Using CP2K with LDA, the elastic constant C44, lattice parameter a, minimum direct gap and density were calculated for 7 crystals with the half-Heusler structure, and the table below gives the values.

```
crystal  C44 (GPa)  a (Å)  minimum direct gap (eV)  density (g/cm³)
CsKTe            3  8.398                     2.20            3.360
CsKSe            3  7.896                     2.37            3.386
CsKS             3  7.613                     2.68            3.072
TiCoBi          46  5.905                     1.70           10.189
TiNiGe         105  5.528                     1.36            7.046
TiCoAs         104  5.491                     2.15            7.289
TiNiSi         114  5.460                     1.27            5.495
```

Averaged over the 3 crystals that contain potassium, the elastic constant C44 is 3 GPa. For the remaining crystals the mean is 92 GPa. Where the minimum direct gap is larger, the elastic constant C44 is mostly lower. An exception to the tendency is found in TiCoAs and TiCoBi, where the minimum direct gap is larger for TiCoAs (2.15 eV versus 1.70 eV) while the elastic constant C44 of TiCoAs is higher (104 GPa versus 46 GPa). Volumes from LDA tend to be slightly smaller than measured ones, which makes the densities slightly too high.